The band gaps of crystals of space group P3m1 that contain oxygen from calculation

Here we turn to 14 crystals of space group P3m1 that contain oxygen. Their band gaps, as listed in the table, come from calculations with LDA performed in GPAW 26.7.0. The crystal structures had been relaxed beforehand with r2SCAN. The column for mean atomic mass stands apart from the others, being derived from the formula rather than calculated. Measured band gaps are usually larger than those obtained with LDA.

```
crystal     band gap (eV)  mean atomic mass (u)
MgHg2O3              0.00                 78.91
Zn2CdHg3O6           0.00                 78.41
Zr2HfPb3O9           2.96                 75.10
GaCuSeO              0.00                 57.06
Zn2CdO3              0.00                 48.53
Lu2YSc3O9            3.28                 47.85
LaScO3               3.44                 46.37
HfSi2GeO8            4.13                 36.27
Si2GeSnO8            2.56                 31.29
ZrSi2GeO8            4.16                 29.00
TiSi2GeO8            4.36                 25.39
ZrSi3O8              4.41                 25.29
TiSi3O8              4.21                 21.68
Si3CO8               5.11                 18.69
```

The table shows a general tendency for the band gap to decrease with increasing mean atomic mass, even if individual crystals depart from it. Counter to this trend, the mean atomic mass of Zr2HfPb3O9 (75.10 u) is higher than that of Zn2CdO3 (48.53 u), and yet the band gap of Zr2HfPb3O9 (2.96 eV) is larger than that of Zn2CdO3 (0.00 eV).

Another departure concerns Lu2YSc3O9, whose mean atomic mass of 47.85 u is higher than the 31.29 u of Si2GeSnO8. Even so, the band gap of Lu2YSc3O9 (3.28 eV) is larger than that of Si2GeSnO8 (2.56 eV). A mean band gap of 4.13 eV holds for the 7 crystals that contain silicon, and one of 1.38 eV for all other entries. The series TiSi2GeO8 4.36 eV, ZrSi2GeO8 4.16 eV, HfSi2GeO8 4.13 eV descends one group of the periodic table, and the band gap decreases steadily along it. Similar as they are in mean atomic mass (48.53 u for Zn2CdO3, 47.85 u for Lu2YSc3O9), these two crystals are far apart in band gap (0.00 eV and 3.28 eV).